We begin with a table of 10 crystals of space group Immm that contain germanium, giving the volume per atom and band gap of each as calculated with r2SCAN in the program GPAW 26.7.0.

| crystal | volume per atom (Å³) | band gap (eV) |
|---|---|---|
| Ge5Se4S | 21.54 | 0.000 |
| TiGe2 | 15.93 | 0.000 |
| Ge5Se3S2 | 21.04 | 0.000 |
| Ge2PbTe3 | 29.25 | 0.546 |
| TiVGe2 | 15.09 | 0.000 |
| GeSn3O8 | 11.33 | 1.849 |
| TiSi2GeO8 | 8.88 | 2.145 |
| Pd2Pt4Si2Ge | 15.88 | 0.000 |
| Si2GeSnO8 | 9.23 | 3.354 |
| HfSi2GeO8 | 9.44 | 3.187 |

If we group together the 4 crystals that contain oxygen, their band gaps average 2.634 eV. The other crystals average 0.091 eV. As a general tendency, where the volume per atom is larger, the band gap is smaller. Compare Ge2PbTe3 with TiGe2: Ge2PbTe3 has the larger volume per atom, 29.25 Å³ as against 15.93 Å³, and yet its band gap (0.546 eV) is larger than that of TiGe2 (0.000 eV).